This table lists the density, mean nearest-neighbour distance and formation energy of 7 crystals of space group Amm2, calculated with PBEsol in Quantum ESPRESSO 7.5. No calculation is needed for the mean atomic mass, since the formula fixes it.

```
crystal       mean atomic mass (u)  density (g/cm³)  mean nearest-neighbour distance (Å)  formation energy (eV/atom)
Ti2S3O                       34.65            3.560                               2.1654                     -1.6927
Ti2NbVSi8                    38.69            4.655                               2.4746                     -0.5498
K3Ta2NbB2O12                 39.29            4.976                               1.8403                     -2.6730
BaSrTi2O6                    41.67            5.637                               2.0767                     -3.2485
Sr2TaBiO6                    66.12            6.631                               2.0739                     -2.4373
TaAgS3                       77.00            6.738                               2.4141                     -0.4737
Ti2TaPd3Ge3                  90.43            9.803                               2.5388                     -0.6493
```

The mean nearest-neighbour distance ranges from 1.8403 Å for K3Ta2NbB2O12 up to 2.5388 Å for Ti2TaPd3Ge3. On the whole, a larger mean nearest-neighbour distance goes along with a higher formation energy in this table. Ti2TaPd3Ge3 doesn't follow this tendency: its mean nearest-neighbour distance is larger than that of TaAgS3 (2.5388 Å against 2.4141 Å), yet its formation energy is lower (-0.6493 eV/atom against -0.4737 eV/atom).